**Computed band gaps across a set of crystals that contain sulfur**

This table reports the band gaps of 6 crystals that contain sulfur, calculated with AM05 using Elk. Prior to computing the properties, each structure was relaxed with r2SCAN+D3(BJ). The column of mean atomic masses is derived from the formulas rather than computed.

```
crystal           mean atomic mass (u)  band gap (eV)
HfS2 (CdI2 type)                  80.9            0.9
SnS2 (CdI2 type)                  60.9            1.4
ZrSnS4 (P3m1)                     56.4            1.0
ZrS2 (CdI2 type)                  51.8            0.8
TiSnS4 (P3m1)                     49.1            0.4
TiS2 (CdI2 type)                  37.3            0.0
```

- Crystals with a higher mean atomic mass tend to have a larger band gap as well.
- An exception is HfS2: its mean atomic mass (80.9 u) is higher than that of SnS2 (60.9 u), yet its band gap, 0.9 eV, is smaller than that of SnS2 (1.4 eV).
- Each step down the group in TiS2 0.0 eV, ZrS2 0.8 eV, HfS2 0.9 eV is accompanied by an increase in the band gap.